Listed below are 6 crystals of space group Cm together with their band gaps, as calculated with HSEsol in VASP. All structures were first relaxed with HSE06 and then used as they were. It should be kept in mind that the mean atomic mass follows from the formula alone and is not a computed result.

```
crystal    mean atomic mass (u)  band gap (eV)
B2SbAs                       55          1.219
Al4Sb2AsP                    57          1.418
Al4GaAsP4                    38          2.079
AlBiO3                       57          3.188
GaBiO3                       65          3.327
InBiO3                       74          3.630
```

On the whole, the mean atomic mass is higher in crystals whose band gap is larger, although not in every case. One exception is Al4GaAsP4: its band gap of 2.079 eV is larger than that of B2SbAs (1.219 eV), but its mean atomic mass, 38 u, is lower than the 55 u of B2SbAs.